## Crystals of two elements: calculated mean nearest-neighbour distance, density, minimum direct gap and formation energy

In this example we consider 12 crystals of two elements. For each of them the mean nearest-neighbour distance, density, minimum direct gap and formation energy were calculated at the PBE level using VASP, and the results are collected in the following table.

```
crystal          mean nearest-neighbour distance (Å)  density (g/cm³)  minimum direct gap (eV)  formation energy (eV/atom)
AlF3 (R-3c)                                    1.822             3.00                      7.6                       -3.54
SiO2 (I-4)                                     1.624             2.01                      5.6                       -2.81
GaF3 (R-3c)                                    1.924             4.21                      4.6                       -2.58
AlN (wurtzite)                                 1.902             3.20                      4.0                       -1.41
MgO (R-3m)                                     2.124             3.47                      3.9                       -2.67
La2O3 (C2/m)                                   2.402             6.40                      3.7                       -3.44
AlCl3 (R-3c)                                   2.360             2.62                      3.2                       -1.38
GeC4 (R3m)                                     1.636             4.87                      2.1                        0.79
TiO2 (rutile)                                  1.960             4.14                      1.8                       -3.04
HfS2 (I4_1/amd)                                2.525             5.63                      1.2                       -1.46
Ga4C3 (R-3m)                                   2.027             5.87                      1.0                        0.50
SnO2 (P4_2/mnm)                                2.092             6.61                      0.6                       -1.64
```

Among these crystals, the density is highest for SnO2 and lowest for SiO2, with values of 6.61 g/cm³ and 2.01 g/cm³ respectively. When we compare density and minimum direct gap, we find that they tend to move in opposite directions: a higher density mostly goes with a smaller minimum direct gap. The tendency does not hold for every pair. Compare GaF3 and AlCl3: GaF3 has the higher density (4.21 g/cm³ against 2.62 g/cm³), while its minimum direct gap is larger (4.6 eV against 3.2 eV). It is useful to divide the table into two groups. For the 3 crystals that contain aluminium, the mean density is 2.94 g/cm³. For the other crystals it is 4.80 g/cm³. With PBE, calculated volumes are usually a little larger than measured ones, which makes the densities slightly too low.